Defect formation energy, density of states near the Fermi level and maximum shift of a host atom in a set of point defects in crystals that contain tin

Below are defect formation energy, density of states near the Fermi level and maximum shift of a host atom for 8 point defects in crystals that contain tin. They come from calculations with r2SCAN+D3(BJ), carried out in the unnamed code.

```
crystal	crystal structure	defect	defect formation energy (eV)	DOS within 0.4 eV of the Fermi level (states/eV per atom)	max. shift of a host atom (Å)
HfNb2SnS8	P3m1	S vacancy (site 8 of 8), cell of 47 atoms	2.1	0.334	0.8
Pt3SnSe6S2	P3m1	S vacancy (next to 3 Sn), cell of 35 atoms	1.8	0.106	0.7
Ge2Sn3	R-3m	Sn vacancy (next to 4 Sn), cell of 29 atoms	1.5	0.230	0.6
TiPt2SnSe8	P3m1	Se vacancy (site 1 of 8), cell of 35 atoms	2.2	0.280	0.4
Hf3SnSe8	P-3m1	Se vacancy (next to 3 Hf), cell of 35 atoms	2.2	0.122	0.4
ZrTaSn2Se8	P2/m	Zr interstitial, cell of 37 atoms	-2.6	0.309	0.3
Ta2Sn3Se10	C2/m	Se-on-Sn antisite (site 2 of 2), cell of 30 atoms	2.0	0.227	0.1
Hf2TaSnS8	P3m1	S vacancy (site 7 of 8), cell of 47 atoms	4.6	0.276	0.0
```

There is no clear link between maximum shift of a host atom and density of states near the Fermi level in this set.

All defects are taken as neutral. Their energies refer to atoms exchanged with the pure elements.